We calculated the band gaps of 6 crystals that contain oxygen with PBEsol0, using the unnamed code, and collect the results here. We took the structures as relaxed with PBE+D3(BJ) and did not relax them again. The mean atomic mass is not a result of the calculations. It follows directly from the formula.

```
crystal            band gap (eV)  mean atomic mass (u)
LiH3CO3 (Pna2_1)            7.88                     9
LiSiH3O3 (Pna2_1)           6.94                    11
LiGeH3O3 (Pna2_1)           5.77                    16
MgSnO2 (P2_1/m)             3.25                    44
ZnSnO2 (P2_1/m)             2.35                    54
CdSnO2 (P2_1/m)             1.80                    66
```

In this table, LiH3CO3 has the largest band gap, at 7.88 eV, and CdSnO2 the smallest, at 1.80 eV. The crystals follow opposite orders in band gap and in mean atomic mass, without a single exception.